The table below gives calculated values of the ionisation energy and minimum direct gap for 20 films with (11-20) faces. All calculations used PBE as implemented in GPAW.

```
crystal             crystal structure                    film  ionisation energy (eV)  minimum direct gap (eV)
In6BiSb3As2(11-20)                  –  7 Å, As at the surface                     4.7                    0.474
SrPbTe2(11-20)                   R-3m                   7.1 Å                     4.1                    0.574
SrZn2As2(11-20)                 P-3m1                   8.5 Å                     3.9                    0.781
TiSiC2(11-20)                    P3m1                   6.4 Å                     4.3                    0.856
HgZnTe2(11-20)                    R3m                  11.3 Å                     5.1                    0.862
Si2Sn(11-20)                    P-3m1         8.3 Å, H-capped                     4.7                    1.253
ScAlN2(11-20)                    R-3m                   9.2 Å                     3.8                    1.377
SiGe(11-20)                      R-3m         5.9 Å, H-capped                     4.8                    1.434
AgInTe2(11-20)                    R3m                   4.7 Å                     5.4                    1.471
Al2AsP(11-20)                    P3m1                  11.9 Å                     5.5                    1.687
MgSiN2(11-20)                     R3m                   6.2 Å                     5.0                    1.702
LiInTe2(11-20)                   P3m1                   4.6 Å                     5.8                    2.097
ZnHgS2(11-20)                    P3m1                   4.0 Å                     6.1                    2.172
SnC(11-20)                   wurtzite         7.2 Å, H-capped                     4.8                    2.433
K2HCl(11-20)                     R-3m                   6.4 Å                     3.9                    2.857
MgO(11-20)                   P6_3/mmc                   8.8 Å                     5.3                    3.030
Na3I2Cl(11-20)                  P-3m1                   4.4 Å                     6.0                    3.649
CsMgHCl2(11-20)                     –   7 Å, H at the surface                     5.4                    4.175
KBrO3(11-20)                      R3m                   6.0 Å                     6.8                    4.681
LiCl(11-20)                  wurtzite                   7.9 Å                     7.6                    5.866
```

Across the table, minimum direct gap and ionisation energy broadly rise together. For K2HCl(11-20) and HgZnTe2(11-20), the trend does not hold: the minimum direct gap is 2.857 eV for K2HCl(11-20) and 0.862 eV for HgZnTe2(11-20), whereas the ionisation energy is 3.9 eV and 5.1 eV, respectively, so the ionisation energy of K2HCl(11-20) is lower. Nor does the tendency hold for ScAlN2(11-20) and In6BiSb3As2(11-20). Here the minimum direct gap of ScAlN2(11-20), 1.377 eV, is larger than the 0.474 eV of In6BiSb3As2(11-20), but the corresponding ionisation energy values are 3.8 eV and 4.7 eV, so the ionisation energy of ScAlN2(11-20) is lower. Among the crystals listed, the highest ionisation energy is found for LiCl(11-20), at 7.6 eV, while ScAlN2(11-20) has the lowest, at 3.8 eV.